The table gives distance to the site's neighbours, change in volume per atom and density of states near the Fermi level of 8 point defects in crystals that contain ruthenium. These are calculated values, obtained with PBEsol in the unnamed code.

| crystal | crystal structure | defect | mean distance to neighbours (Å) | change in volume (%) | DOS within 0.4 eV of the Fermi level (states/eV per atom) |
|---|---|---|---|---|---|
| Ni3Pt2Ru | C2/m | 16.7% Cu | 2.63 | 0.418 | 1.46 |
| VRu | CsCl type | Ti-doped, cell of 32 atoms | 2.59 | 0.474 | 1.59 |
| Co3IrRu | Cm | 25% Cu | 2.55 | -0.377 | 1.44 |
| BaRu2As2 | I4/mmm | 10% Si | 2.34 | -0.697 | 0.39 |
| LaRu4P12 | Im-3 | Ni-doped, cell of 34 atoms | 2.31 | -0.661 | 0.14 |
| KLaRuO4 | I4mm | 12.5% N, +3% biaxial strain in the (001) plane | 1.84 | 0.010 | 0.78 |
| SrRuO3 | Cmcm | 5.56% N | 1.84 | 0.528 | 0.62 |
| RuWO5 | Amm2 | 5% N, +0.75% biaxial strain in the (100) plane | 1.83 | 0.225 | 0.27 |

In most cases, a higher density of states near the Fermi level goes with a larger distance to the site's neighbours. KLaRuO4 with 12.5% N and BaRu2As2 with 10% Si go against this. KLaRuO4 with 12.5% N has the higher density of states near the Fermi level (0.78 states/eV per atom against 0.39 states/eV per atom), yet its distance to the site's neighbours is smaller: 1.84 Å against 2.34 Å. The distance to the site's neighbours of Ni3Pt2Ru with 16.7% Cu is the largest in the set (2.63 Å). The distance to the site's neighbours of RuWO5 with 5% N is the smallest (1.83 Å). The 3 crystals that contain oxygen have a mean distance to the site's neighbours of 1.84 Å. The others average 2.48 Å.